### Debye temperature and minimum optical phonon frequency for a set of crystals that contain niobium

The table below lists the calculated Debye temperature and minimum optical phonon frequency of 12 crystals that contain niobium, obtained with r2SCAN in the unnamed plane-wave code.

| crystal | structure | elastic Debye temperature (K) | min. optical phonon at Γ (cm⁻¹) |
|---|---|---|---|
| NaNbO3 | R-3 | 453.98 | 165.55 |
| TaNb2VC4 | I-4m2 | 731.18 | 163.36 |
| Ta2NbN3 | P-6 | 584.72 | 151.17 |
| TaNb2W | Heusler | 266.54 | 142.35 |
| TaNb2CN2 | P-6m2 | 659.33 | 130.15 |
| NbMoSi | P3m1 | 341.48 | 124.48 |
| Nb2RuMo | P4/mmm | 417.79 | 123.83 |
| TaNbN | P3m1 | 438.60 | 116.82 |
| TaNb2C3 | P-3m1 | 692.52 | 114.59 |
| NbN | wurtzite | 398.57 | 104.92 |
| Nb2O5 | Pmmn | 488.75 | 39.34 |
| Rb2TaNbO6 | P4/mmm | 616.09 | -256.57 |

Comparing Debye temperature with minimum optical phonon frequency row by row, no consistent pattern appears. At the top of the range stands TaNb2VC4, with a Debye temperature of 731.18 K. At the bottom stands TaNb2W, with 266.54 K. Before reading the table further, recall the convention: a phonon frequency listed as negative is imaginary. Such a frequency tells us that this form of the structure is not stable.